Set: 11 crystals of space group P4mm. Quantities: density of states near the Fermi level and maximum atomic spin moment. Source: WC calculations in GPAW. Before these calculations, the geometries were relaxed with PBE. The mean atomic mass was not computed in these runs. It is set by the composition.

| crystal | DOS within 0.2 eV of the Fermi level (states/eV per atom) | mean atomic mass (u) | max. spin moment of an atom (μB) |
|---|---|---|---|
| Cd3CoCu3Ag | 0.6 | 86.83 | 1.4 |
| TiFeCoCu | 0.7 | 56.55 | 1.9 |
| Co2Cu4PdPt | 0.7 | 84.19 | 1.8 |
| Fe2PdPt | 0.8 | 103.30 | 2.9 |
| Al2CoNi2Pt | 0.8 | 70.89 | 1.2 |
| FeCo2Ni | 0.9 | 58.10 | 2.6 |
| FeCo2Pd | 0.9 | 70.03 | 2.8 |
| Cd3CoAgRu3 | 1.1 | 100.91 | 1.5 |
| Ni2PdPt | 1.4 | 104.72 | 0.8 |
| FePdRh2 | 1.4 | 92.02 | 2.8 |
| MnCo2Ni | 1.5 | 57.87 | 1.7 |

The mean atomic mass gives no useful guide to the maximum atomic spin moment for these crystals. Of all entries, Fe2PdPt shows the largest maximum atomic spin moment, 2.9 μB. At the other end is Ni2PdPt, with 0.8 μB.